### Fermi velocity and formation energy in a set of crystals of two elements

The table gives calculated Fermi velocity and formation energy for 10 crystals of two elements. The calculations were done in CP2K at the optB88-vdW level.

```
crystal            mean Fermi velocity (×10⁵ m/s)  formation energy (eV/atom)
TaS2 (CdI2 type)                              5.1                       −1.30
YPt3 (Cu3Au type)                             4.0                       −1.06
TiPd (Pmma)                                   2.9                       −0.57
NbRh (P4/mmm)                                 6.0                       −0.42
CaCd (CsCl type)                              6.8                       −0.42
MgRh (CsCl type)                              5.7                       −0.42
MoN (rock salt)                               5.6                       −0.26
PtW (P4/mmm)                                  4.6                       −0.19
TcN (NiAs type)                               5.3                       −0.13
MoC (NiAs type)                               4.2                       −0.12
```

MoC comes out with the highest formation energy in the table, −0.12 eV/atom, while TaS2 has the lowest, −1.30 eV/atom. We looked for a link between the formation energy and the Fermi velocity, but in this table there is no clear one.